Here we summarize r2SCAN calculations in the unnamed plane-wave code of the mean nearest-neighbour distances for 9 crystals of space group P4/mmm. Unlike the other columns, the mean atomic mass is taken from the formula rather than calculated.

```
crystal	mean atomic mass (u)	mean nearest-neighbour distance (Å)
NaLiH2	8	2.23
ZnAl7	32	2.81
CrReO6	42	1.83
Sr2TiRuO6	42	2.11
Sr2ZrRuO6	46	2.16
SrLuFe2O5	50	2.09
Sr2HfRuO6	55	2.16
AlRu2Si	64	2.53
Al3Pt	69	2.71
```

The mean nearest-neighbour distance spans from 1.83 Å for CrReO6 to 2.81 Å for ZnAl7. In this table there is no clear relation between the mean nearest-neighbour distance and the mean atomic mass.